Table of net spin moment per atom, formation energy and volume per atom for 9 crystals of space group Aem2. The calculations were done in VASP 6.6.1 with PBE+U. Keep in mind that these calculations say nothing about whether every crystal here can actually be made. Some exist only on paper.

```
crystal	net moment per atom (μB)	formation energy (eV/atom)	volume per atom (Å³)
CaLuVO4	0.29	-3.26	12.44
CaLaVO4	0.29	-3.26	13.51
SrLaVO4	0.29	-3.24	14.12
BaLaMnO4	0.57	-2.99	14.84
Sr3V2TlO8	0.02	-2.65	13.99
LiVPO5	0.12	-2.64	11.44
YVS2O8	0.00	-2.31	13.13
YVSe2O8	0.00	-2.17	13.55
CrBiS2O8	0.08	-1.59	14.02
```

There is a general tendency for a larger net spin moment per atom to come with a lower formation energy. Not every pair follows it. For BaLaMnO4 the net spin moment per atom is 0.57 μB and for CaLuVO4 it is 0.29 μB, but the formation energy of BaLaMnO4 (−2.99 eV/atom) is higher than that of CaLuVO4 (−3.26 eV/atom). Same story for CrBiS2O8 versus YVS2O8. The net spin moment per atom of CrBiS2O8 is larger, 0.08 μB compared with 0.00 μB, but its formation energy is higher, at −1.59 eV/atom against −2.31 eV/atom for YVS2O8. The 3 crystals that contain lanthanum have a mean formation energy of −3.16 eV/atom. For the others the mean is −2.44 eV/atom.